Using PBE as implemented in VASP, we computed the net spin moment per atom, volume per atom and formation energy of 11 crystals that contain iron. The table below summarizes these values.

```
crystal      structure  net moment per atom (μB)  volume per atom (Å³)  formation energy (eV/atom)
V4Fe4Ge7        I4/mmm                     0.000                 13.62                      -0.171
BaFeRhSi9         C2/c                     0.000                 16.92                      -0.294
Hf6V8Fe8Si7      Fm-3m                     0.000                 14.22                      -0.397
Al4Fe3Sn6     P6_3/mmc                     0.000                 18.77                       0.098
KAl9Fe2         P6/mmm                     0.000                 18.18                      -0.190
Fe4Ru8B          Fd-3m                     0.028                 12.76                       0.329
FeCoB2           I-4m2                     0.410                  7.94                      -0.377
ScVFe4           P-3m1                     0.681                 12.94                      -0.140
FeNi3Pt4          P4mm                     0.810                 13.59                      -0.104
SrFe3NiB        P6/mmm                     1.137                 13.85                       0.060
Fe5Pt           P4/mmm                     2.277                 12.52                      -0.050
```

As a rule, though not without exceptions, a larger net spin moment per atom goes along with a smaller volume per atom in this set. An exception is SrFe3NiB: its net spin moment per atom is larger than that of Fe4Ru8B (1.137 μB against 0.028 μB), yet its volume per atom is larger (13.85 Å³ against 12.76 Å³). The comparison of FeNi3Pt4 with FeCoB2 departs from the tendency as well, since FeNi3Pt4 has the larger net spin moment per atom, 0.810 μB compared with 0.410 μB, while its volume per atom is larger, at 13.59 Å³ against 7.94 Å³.